# Calculated mean nearest-neighbour distance, formation energy and elastic constant C44 of crystals of space group P4mm

Here we have 10 crystals of space group P4mm. For each one the table gives the mean nearest-neighbour distance, formation energy and elastic constant C44. These are calculated values, from SevenNet-l3i5 runs in SevenNet 0.13.0.

```
crystal,mean nearest-neighbour distance (Å),formation energy (eV/atom),C44 (GPa)
Mn3GaCo3Pb,2.4866,0.1717,97.5
NiCuIrRu,2.5430,0.0862,120.3
Co3Ni3Cu2,2.4741,0.0287,123.2
Fe3CoNiPt,2.4824,-0.1386,92.5
MnAlCoCu,2.4975,-0.1822,98.8
ScHf3Al12,2.8398,-0.4243,28.7
Ni3Pt2MoSi6,2.4030,-0.4439,67.2
Al3NiCuPt,2.5743,-0.6247,53.0
Zr2V2SiGe,2.6346,-0.7256,55.5
Sr2Cu2SeSF2,2.4686,-2.0711,27.9
```

For Co3Ni3Cu2 the elastic constant C44 is 123.2 GPa. No crystal in the table goes above that. For Sr2Cu2SeSF2 it is 27.9 GPa, and none goes below. A rough rule holds in this set. A higher elastic constant C44 tends to come with a higher formation energy. Treat it as a tendency only. Not every pair follows the trend. For Co3Ni3Cu2 the elastic constant C44 is 123.2 GPa and the formation energy is 0.0287 eV/atom. For Mn3GaCo3Pb they are 97.5 GPa and 0.1717 eV/atom. So Co3Ni3Cu2 has the higher elastic constant C44, but its formation energy is lower. A word of caution. These calculations do not show whether a crystal can be made. Some of the crystals here exist only on paper.